This table gives the formation energy and density of states near the Fermi level of 10 crystals that contain gallium. The values are results of calculations with PBEsol in VASP. The mean atomic mass is not a result of the calculations. It follows directly from the formula.

```
crystal	structure	mean atomic mass (u)	formation energy (eV/atom)	DOS within 0.2 eV of the Fermi level (states/eV per atom)
Ga2InSb2N	P3m1	85.30	0.283	0.28
Ga3W2	P4/m	115.37	0.216	0.48
GaIn2BSb4	Pm	99.65	0.135	0.06
AlGa3Bi3P	Pmm2	111.76	0.001	0.08
TaGa2Ni	I4/mmm	94.77	-0.018	1.15
Ga5Sb3As2	R3m	86.37	-0.167	0.04
CaAl2Ga2	P-3m1	46.70	-0.178	0.47
AlGa3As2N2	Cm	51.75	-0.186	0.14
Al2Ga2PdGe	R3m	62.08	-0.262	0.31
BaGa2H2	P-3m1	55.76	-0.509	0.05
```

Knowing the formation energy of a crystal in this table does not tell us much about its density of states near the Fermi level. The density of states near the Fermi level reaches its maximum for TaGa2Ni and its minimum for Ga5Sb3As2. The two values are 1.15 states/eV per atom and 0.04 states/eV per atom.

A caution is in order. Calculations like these do not establish that each crystal can be made, and some exist only on paper.